**Reading a table of crystals of three elements: extinction coefficient at 589 nm, volume per atom and band gap**

For this exercise we take 8 crystals of three elements and tabulate their extinction coefficient at 589 nm, volume per atom and band gap. Every value was calculated with PBEsol, using VASP.

| crystal | structure | extinction coefficient at 589 nm | volume per atom (Å³) | band gap (eV) |
|---|---|---|---|---|
| Ca4H3F5 | P-43m | 0.000 | 13.17 | 4.70 |
| Al7InN8 | P-3m1 | 0.000 | 9.07 | 3.68 |
| YAlO3 | cubic perovskite | 0.000 | 9.94 | 2.80 |
| Nb2Ni5Pd5 | Pmmm | 4.406 | 13.23 | 0.00 |
| MgAs2P2 | P2_1/c | 0.890 | 21.25 | 0.00 |
| Ta3NbAl12 | Im-3m | 2.712 | 15.63 | 0.00 |
| GePbP2 | I-42d | 3.564 | 22.93 | 0.00 |
| SrMoO3 | I4/mcm | 1.435 | 12.37 | 0.00 |

Crystals with a higher extinction coefficient at 589 nm tend, on the whole, to have a smaller band gap.